# Crystals of space group P-3m1: maximum atomic spin moments

Calculations with LDA in CP2K supply the maximum atomic spin moments of 9 crystals of space group P-3m1, and these values make up the table below. Before these calculations, the structures were relaxed with a different method, PBEsol. The mean atomic mass in the table is not a result of the calculations. It follows directly from the chemical formula.

\begin{tabular}{lrr}
\hline
crystal & mean atomic mass (u) & max. spin moment of an atom (μB) \\
\hline
MnCrTe2 & 90.53 & 4.0 \\
FeMo2 & 82.58 & 2.3 \\
MnZnSe2 & 69.56 & 4.5 \\
AlCo2 & 48.28 & 1.7 \\
MnCr2P3 & 41.98 & 0.0 \\
Mn2CdSiO6 & 34.64 & 3.8 \\
Cr2CdSiO6 & 34.05 & 2.2 \\
Ti2CrN3 & 31.63 & 2.2 \\
Na2MnO2 & 26.58 & 4.1 \\
\hline
\end{tabular}

No clear tendency links the mean atomic mass with the maximum atomic spin moment in this set of crystals. Of the crystals in the table, MnZnSe2 has the largest maximum atomic spin moment, at 4.5 μB, and MnCr2P3 the smallest, at 0.0 μB.